### Calculated values: maximum gap near the Fermi level, distance to the site's neighbours and change in volume per atom of point defects in crystals that contain sulfur

Listed here are 14 point defects in crystals that contain sulfur together with their maximum gap near the Fermi level, distance to the site's neighbours and change in volume per atom. All values were obtained from r2SCAN+D3(BJ) calculations carried out in VASP 6.6.1.

| crystal | crystal structure | defect | max. gap near the Fermi level (eV) | mean distance to neighbours (Å) | change in volume (%) |
|---|---|---|---|---|---|
| GaS | P6_3/mmc | 6.25% C | 0.422 | 1.985 | -2.45 |
| BiSBr | Pnma | Hf-doped, cell of 24 atoms | 1.986 | 2.652 | -1.40 |
| W4Se3S5 | Pm | 25% V | 0.709 | 2.400 | -1.23 |
| Mo2TeSeS2 | P3m1 | As-doped, cell of 24 atoms | 0.323 | 2.538 | -1.08 |
| W2SeS3 | P2_1/m | 8.33% N | 0.265 | 2.005 | -1.06 |
| Sb4Se3S3 | Pm | 16.7% As | 0.716 | 2.695 | -0.41 |
| Ga2SeS | P-6m2 | 25% P | 0.583 | 2.264 | 0.18 |
| Sn2SeS3 | Cm | 8.33% Cl | 1.149 | 2.751 | 1.20 |
| MoS2 | R3m | In-doped, cell of 36 atoms | 0.694 | 2.578 | 2.16 |
| TiSnSeS3 | P3m1 | Bi-doped, cell of 24 atoms | 0.279 | 2.973 | 2.37 |
| HgS | P3_221 | Bi-doped, cell of 24 atoms | 0.357 | 2.731 | 4.04 |
| MoSeS | P-6m2 | Bi-doped, cell of 24 atoms | 0.296 | 2.636 | 5.30 |
| GeS2 | P4_2/nmc | I-doped, cell of 24 atoms | 1.241 | 2.708 | 5.69 |
| SnSeS | Pm | 25% I | 0.388 | 3.069 | 7.97 |

At 7.97 %, SnSeS with 25% I has the largest change in volume per atom in the table, and GaS with 6.25% C, at -2.45 %, has the smallest. Across the table, the distance to the site's neighbours is usually larger where the change in volume per atom is larger.

Against this tendency, the distance to the site's neighbours of Ga2SeS with 25% P is smaller than that of Hf-doped BiSBr, 2.264 Å as opposed to 2.652 Å, even though Ga2SeS with 25% P has the larger change in volume per atom of the two (0.18 % as opposed to -1.40 %). Averaged over the 3 crystals that contain tin, the change in volume per atom is 3.85 %. The remaining crystals give a mean of 0.89 %.